### Outward shift of the neighbours and defect formation energy for a set of point defects in crystals that contain platinum

For 14 point defects in crystals that contain platinum, the outward shift of the neighbours and defect formation energy were calculated with PET-MAD-S 1.6 using UPET 0.3.1. The values are given below.

| crystal | crystal structure | defect | mean outward shift of neighbours (Å) | defect formation energy (eV) |
|---|---|---|---|---|
| PtSn3SeS7 | R3m | S vacancy (site 3 of 3), cell of 23 atoms | 0.13 | 2.0 |
| Al3Cu3AgPt5 | P2/m | Ag-on-Cu antisite (next to 2 Ag, 4 Al and 6 Pt), cell of 24 atoms | 0.05 | 0.6 |
| Cu6PtRh | P-6m2 | Pt-on-Cu antisite (site 1 of 2), cell of 24 atoms | 0.03 | -0.1 |
| PtSe2 | – | Pt-on-Se antisite, sheet, cell of 36 atoms | 0.03 | 3.8 |
| ZnPt3 | Cu3Au type | Pt-on-Zn antisite, cell of 32 atoms | 0.02 | -0.1 |
| PdPtSi2 | Pmn2_1 | Si-on-Pt antisite, +1.6% biaxial strain in the (001) plane, cell of 32 atoms | 0.01 | 3.0 |
| CaPt2 | cubic Laves | Pt vacancy, cell of 23 atoms | -0.01 | 0.9 |
| Ti3Pt | Pm-3n | Pt-on-Ti antisite, cell of 32 atoms | -0.01 | 1.6 |
| ZnPt5P | P4/mmm | Zn-on-Pt antisite (12-fold site), cell of 28 atoms | -0.02 | -0.2 |
| AlPtMo6 | Pm-3 | Pt vacancy, cell of 31 atoms | -0.04 | 4.4 |
| PtW | P4/mmm | Pt vacancy, cell of 31 atoms | -0.05 | 2.9 |
| MgPtSb | half-Heusler | Pt vacancy, cell of 23 atoms | -0.05 | 1.8 |
| Pt3Sn4 | R-3m | Pt vacancy (next to 1 Pt and 7 Sn), cell of 27 atoms | -0.07 | 0.6 |
| PtSb2 | Pa-3 | Pt vacancy, cell of 23 atoms | -0.10 | 1.7 |

In terms of defect formation energy, the Pt vacancy in AlPtMo6 comes out on top with 4.4 eV, and the Zn-on-Pt antisite in ZnPt5P at the bottom with -0.2 eV. The values of outward shift of the neighbours show no clear dependence on defect formation energy here. Neutral defects are assumed throughout, and atoms added or removed are exchanged with the pure elements.